# Density, formation energy and maximum zone-centre phonon frequency without LO shift for a set of crystals that contain yttrium

The calculations used MACE-MPA-0 in MACE 0.3.16 and cover 18 crystals that contain yttrium. For each, the table gives the density, formation energy and maximum zone-centre phonon frequency without LO shift.

```
crystal    structure  density (g/cm³)  formation energy (eV/atom)  max. phonon at Γ, no LO shift (cm⁻¹)
CaYGaO4         I4mm             5.06                       -2.85                                705.75
YSc2GaN4        R-3m             5.35                       -1.36                                590.06
SmYAu2Bi4       P4mm            11.27                       -0.55                                114.68
YScGaN3           Pm             5.48                       -1.15                                587.57
YAl4Ga3N8         Cm             4.51                       -1.03                                757.35
YInSeO           R3m             5.29                       -1.90                                343.96
YAs3O8            Cm             5.29                       -1.69                                714.88
YSc4BN6         P3m1             3.62                       -1.31                               1081.61
KYSn2O6       P4/mmm             5.69                       -2.17                                740.48
LaYSb2          R-3m             6.01                       -1.22                                161.48
LaYSc2O6         R32             5.23                       -3.62                                663.68
YScIn2N4        R-3m             6.67                       -0.75                                490.76
LaYIn2O6        P3m1             6.56                       -2.55                                505.69
Y2GaInO6       P-3m1             5.25                       -2.45                                618.79
YSc4BN6         P4mm             4.29                       -1.30                               1019.91
YAlO3           R-3c             5.24                       -3.43                                748.33
SmY        NiAs type             6.02                       -0.01                                111.65
Y2InPb5       I4/mmm             9.67                       -0.31                                116.95
```

There is a tendency for the density to be lower where the maximum zone-centre phonon frequency without LO shift is higher. A departure from this pattern appears for KYSn2O6 and Y2GaInO6. The maximum zone-centre phonon frequency without LO shift is higher for KYSn2O6 (740.48 cm⁻¹) than for Y2GaInO6 (618.79 cm⁻¹), yet the density is higher for KYSn2O6 (5.69 g/cm³) than for Y2GaInO6 (5.25 g/cm³). The maximum zone-centre phonon frequency without LO shift is highest for YSc4BN6 (P3m1) and lowest for SmY.